Mean nearest-neighbour distance and work function of films that contain indium

Calculated values (PBEsol, Quantum ESPRESSO 7.5) of the mean nearest-neighbour distance and work function for 11 films that contain indium follow.

| crystal | crystal structure | film | mean nearest-neighbour distance (Å) | work function (eV) |
|---|---|---|---|---|
| LaSc3In2(10-10) | – | 9 Å, La at the surface | 2.97 | 2.8 |
| LaInPt(10-10) | P-62m | 19.8 Å | 2.89 | 3.0 |
| Sc5InN6(100) | C2/m | 4.8 Å | 2.20 | 3.5 |
| BaAl2In2(010) | Imm2 | 7.1 Å | 2.92 | 3.7 |
| Sc3HfIn2(10-10) | – | 9 Å, Hf at the surface | 2.91 | 4.0 |
| In2Ag(101) | I4/mcm | 10.8 Å | 2.85 | 4.1 |
| TiIn(110) | P4/mmm | 8.4 Å | 2.89 | 4.1 |
| In3W(111) | – | 9 Å, W at the surface | 2.82 | 4.4 |
| GaInBiSb(11-20) | R3m | 6.8 Å | 2.74 | 4.4 |
| AlIn2Sb2N(100) | I-4m2 | 4.1 Å | 2.35 | 4.5 |
| AlInSbN(11-20) | P3m1 | 5.8 Å | 2.10 | 4.8 |

Where the work function is larger, the mean nearest-neighbour distance is mostly smaller. In2Ag(101) goes against this: its work function is larger than that of Sc5InN6(100) (4.1 eV against 3.5 eV), yet its mean nearest-neighbour distance is larger (2.85 Å against 2.20 Å).

Of all entries, AlInSbN(11-20) has the largest work function, at 4.8 eV, and LaSc3In2(10-10) the smallest, at 2.8 eV. Mean work function: 4.6 eV for the 3 crystals that contain antimony, 3.7 eV for the rest.